Values of net spin moment per atom, surface energy and mean nearest-neighbour distance for 9 films that contain iron. They were calculated in the unnamed code with r2SCAN.

| crystal | crystal structure | film | net moment per atom (μB) | surface energy (J/m²) | mean nearest-neighbour distance (Å) |
|---|---|---|---|---|---|
| Fe6Co5Ni(010) | Cmmm | 17.8 Å | 2.33 | 2.562 | 2.43 |
| FeNi3(311) | Cu3Au type | 6.3 Å | 1.34 | 2.700 | 2.38 |
| FeCo(110) | CsCl type | 12.1 Å | 2.38 | 2.671 | 2.43 |
| FeCo4Ni4(001) | I4/mmm | 3.5 Å | 1.62 | 2.441 | 2.41 |
| FeNi(110) | P4/mmm | 3.5 Å | 1.97 | 2.515 | 2.42 |
| Al5Fe3(110) | P4/mmm | 4.1 Å | 0.77 | 1.509 | 2.52 |
| Al3Fe4(001) | I4/mmm | 9.8 Å | 1.34 | 1.190 | 2.51 |
| Fe2Co3Ge(10-10) | P-3m1 | 10.3 Å | 1.82 | 2.427 | 2.41 |
| RbFeCl3(10-10) | P6_3/mmc | 12.2 Å | 0.80 | 0.115 | 2.64 |

A larger mean nearest-neighbour distance mostly goes with a lower surface energy in this table. Fe6Co5Ni(010) goes against this: its mean nearest-neighbour distance is larger than that of Fe2Co3Ge(10-10) (2.43 Å against 2.41 Å), yet its surface energy is higher (2.562 J/m² against 2.427 J/m²). RbFeCl3(10-10) has the largest mean nearest-neighbour distance in the table, 2.64 Å. FeNi3(311) has the smallest mean nearest-neighbour distance, 2.38 Å.